**Band gap and lattice parameter a for a set of crystals of space group P-43m that contain phosphorus**

Calculated band gap and lattice parameter a are given for 10 crystals of space group P-43m that contain phosphorus, using LAK as implemented in VASP. Mean atomic mass is derived from composition, not from the calculations.

```
crystal	band gap (eV)	mean atomic mass (u)	a (Å)
Al4AsP3	2.062	34.5	5.554
In4P3N	0.276	70.8	5.747
Al3BP4	1.671	27.0	5.276
AlB3P4	1.572	22.9	4.823
In4SbP3	0.575	84.2	6.160
Al4As3P	2.098	45.5	5.672
GaIn3P4	1.506	67.3	5.861
In4As3P	0.490	89.4	6.151
Ga3InP4	1.873	56.0	5.640
Ga4As3P	1.345	66.8	5.704
```

In general, lattice parameter a and mean atomic mass rise together in this set. An exception is In4SbP3, whose lattice parameter a of 6.160 Å exceeds that of In4As3P (6.151 Å), yet whose mean atomic mass (84.2 u) is lower than that of In4As3P (89.4 u). A mean lattice parameter a of 5.331 Å is found for the 4 crystals that contain aluminium. The remaining crystals average 5.877 Å. Across the set, lattice parameter a spans 4.823 Å (AlB3P4) to 6.160 Å (In4SbP3).